We consider here 13 crystals that contain tin, whose band gaps were computed with PW91 in VASP 6.6.1 and are listed in the table that follows. Structural relaxation had been carried out in advance with PBE. The mean atomic mass depends only on the formula and is therefore not a calculated quantity.

```
crystal      structure  band gap (eV)  mean atomic mass (u)
BaSnO2             R3m          1.792                 72.01
Ge3Sn3N8            Cc          0.952                 49.01
Ca2TiSnO6       P4/mmm          1.847                 34.27
Co3NiAu2Sn2       Fmmm          0.000                108.36
CoNi3Au2Sn2       Fmmm          0.000                108.30
Co2AuSn         P4/mmm          0.000                108.39
HfSn3S8           R-3m          0.716                 65.92
WSnO5             I4mm          2.018                 54.65
Ge3Sn4            C2/m          0.000                 98.96
In3Cu2Au2Sn       Pmm2          0.000                123.03
Mn3Cu3Sn2        P-6m2          0.000                 74.11
SnPb4Te2Se3         Cm          0.399                143.96
SnPbO2             R3m          1.121                 89.48
```

On the whole, crystals with a higher mean atomic mass have a smaller band gap, though the tendency is not without exceptions. Compare SnPb4Te2Se3 with CoNi3Au2Sn2. With 143.96 u against 108.30 u, SnPb4Te2Se3 has a higher mean atomic mass, yet its band gap of 0.399 eV is larger than the 0.000 eV of CoNi3Au2Sn2. Averaged over the 4 crystals that contain oxygen, the band gap is 1.694 eV, compared with 0.230 eV for the others.